Volume per atom and c/a ratio across crystals with the corundum structure

What follows is a table of 7 crystals with the corundum structure, each given with its volume per atom and c/a ratio. None of these figures was measured: they come from calculations with PBEsol, carried out in the unnamed code.

| crystal | volume per atom (Å³) | c/a |
|---|---|---|
| Al2O3 | 8.56 | 2.726 |
| Rh2O3 | 10.41 | 2.705 |
| In2S3 | 21.96 | 2.679 |
| V2O3 | 9.36 | 2.980 |
| Ti2O3 | 10.17 | 2.755 |
| Ga2O3 | 9.71 | 2.690 |
| In2O3 | 12.75 | 2.637 |

Among these crystals, In2S3 has the largest volume per atom, at 21.96 Å³, and Al2O3 the smallest, at 8.56 Å³. As a rule, though not without exceptions, the c/a ratio falls as the volume per atom rises. The tendency does not hold everywhere. For Rh2O3, the volume per atom is 10.41 Å³, above the 9.71 Å³ of Ga2O3, but the c/a ratio of Rh2O3, 2.705, is larger than that of Ga2O3, 2.690. The sequence Al2O3 8.56 Å³, Ga2O3 9.71 Å³, In2O3 12.75 Å³ exchanges one element for the next one down its group, and the volume per atom increases steadily along the way.